Computed gap between filled and empty levels and maximum atomic spin moment for point defects in crystals that contain calcium

Calculated gap between filled and empty levels and maximum atomic spin moment (method HSE06@PBE, code GPAW 26.7.0) are tabulated for 13 point defects in crystals that contain calcium. Structure relaxation was done separately, with PBEsol, before these calculations.

| crystal | crystal structure | defect | gap between filled and empty levels (eV) | max. spin moment of an atom (μB) |
|---|---|---|---|---|
| CaBr2 | Pnnm | Se-doped, cell of 24 atoms | 1.976 | 0.350 |
| Na3Ca2LiI2N2 | Fmmm | Sb-doped, cell of 30 atoms | 1.125 | 0.156 |
| CaBrF | P4/nmm | Br vacancy, cell of 23 atoms | 0.615 | 0.024 |
| CaB2H8 | P4_2/m | 12.5% Zn | 1.070 | 0.106 |
| Sr2CaTeO6 | P2_1/c | 4.17% N | 2.315 | 0.269 |
| CaCl2 | Pnnm | 25% S | 1.794 | 0.435 |
| CaZrTa2O8 | C2 | Mo-doped, cell of 24 atoms | 1.836 | 0.757 |
| CaMgS2 | R-3m | In-doped, cell of 28 atoms | 0.730 | 0.238 |
| CaLi2GeSO3 | Cm | Sb-doped, cell of 32 atoms | 1.149 | 0.174 |
| CaH12Br2O6 | P321 | Br interstitial, cell of 43 atoms | 1.535 | 0.349 |
| SrCaF4 | R-3m | F interstitial, cell of 25 atoms | 2.558 | 0.422 |
| Ca2BrN | R-3m | Br interstitial, +2.25% biaxial strain in the (0001) plane, cell of 29 atoms | 2.663 | 0.250 |
| CaPbF4 | P2_1/m | 6.25% O | 1.377 | 0.248 |

The largest maximum atomic spin moment belongs to Mo-doped CaZrTa2O8 and the smallest maximum atomic spin moment to the Br vacancy in CaBrF. A larger maximum atomic spin moment mostly goes with a larger gap between filled and empty levels. CaCl2 with 25% S has a larger maximum atomic spin moment than the Br interstitial in Ca2BrN, 0.435 μB against 0.250 μB, but a smaller gap between filled and empty levels, 1.794 eV against 2.663 eV. This runs against the trend. The Br interstitial in Ca2BrN and CaPbF4 with 6.25% O have nearly the same maximum atomic spin moment (0.250 μB and 0.248 μB) but clearly different gaps between filled and empty levels (2.663 eV and 1.377 eV).